## Calculated formation energy and maximum zone-centre phonon frequency without LO shift of crystals that contain selenium

All formation energy and maximum zone-centre phonon frequency without LO shift values for the 13 crystals that contain selenium below were calculated in CP2K at the PBE+D4 level. It should be kept in mind that calculations like these leave open whether all of the crystals can be made, as some exist only on paper.

```json
[
  {"crystal": "Zn3CdSe4", "structure": "Amm2", "formation energy (eV/atom)": -0.59, "max. phonon at Γ, no LO shift (cm⁻¹)": 238.63},
  {"crystal": "Bi2Sb2Te3Se3", "structure": "Pm", "formation energy (eV/atom)": -0.26, "max. phonon at Γ, no LO shift (cm⁻¹)": 178.46},
  {"crystal": "As2Te2Se", "structure": "R-3m", "formation energy (eV/atom)": -0.08, "max. phonon at Γ, no LO shift (cm⁻¹)": 221.31},
  {"crystal": "Bi4Te2Se3S", "structure": "C2/m", "formation energy (eV/atom)": -0.40, "max. phonon at Γ, no LO shift (cm⁻¹)": 192.09},
  {"crystal": "Al2SeS", "structure": "P-6m2", "formation energy (eV/atom)": -0.81, "max. phonon at Γ, no LO shift (cm⁻¹)": 488.08},
  {"crystal": "Zn3HgSe2S2", "structure": "P3m1", "formation energy (eV/atom)": -0.63, "max. phonon at Γ, no LO shift (cm⁻¹)": 325.03},
  {"crystal": "In2SeS", "structure": "P-6m2", "formation energy (eV/atom)": -0.56, "max. phonon at Γ, no LO shift (cm⁻¹)": 275.93},
  {"crystal": "GaInSe2", "structure": "P-6m2", "formation energy (eV/atom)": -0.51, "max. phonon at Γ, no LO shift (cm⁻¹)": 280.01},
  {"crystal": "CuSe", "structure": "P4_2/mmc", "formation energy (eV/atom)": 0.00, "max. phonon at Γ, no LO shift (cm⁻¹)": 253.96},
  {"crystal": "Li2CdSiSe4", "structure": "I-4", "formation energy (eV/atom)": -0.79, "max. phonon at Γ, no LO shift (cm⁻¹)": 407.62},
  {"crystal": "La2Se2S", "structure": "P-6m2", "formation energy (eV/atom)": -1.79, "max. phonon at Γ, no LO shift (cm⁻¹)": 325.77},
  {"crystal": "CdSe", "structure": "zinc blende", "formation energy (eV/atom)": -0.59, "max. phonon at Γ, no LO shift (cm⁻¹)": 169.25},
  {"crystal": "Li4SeS", "structure": "R-3m", "formation energy (eV/atom)": -1.33, "max. phonon at Γ, no LO shift (cm⁻¹)": 423.82}
]
```

The formation energy is highest for CuSe, at 0.00 eV/atom, and lowest for La2Se2S, at -1.79 eV/atom. In general, a higher formation energy goes along with a lower maximum zone-centre phonon frequency without LO shift in this set. The tendency does not hold for every pair. CuSe has the higher formation energy (0.00 eV/atom against -0.59 eV/atom for CdSe), yet its maximum zone-centre phonon frequency without LO shift of 253.96 cm⁻¹ is higher than that of CdSe, at 169.25 cm⁻¹. A mean formation energy of -0.92 eV/atom is found for the 6 crystals that contain sulfur, against -0.40 eV/atom for all other entries.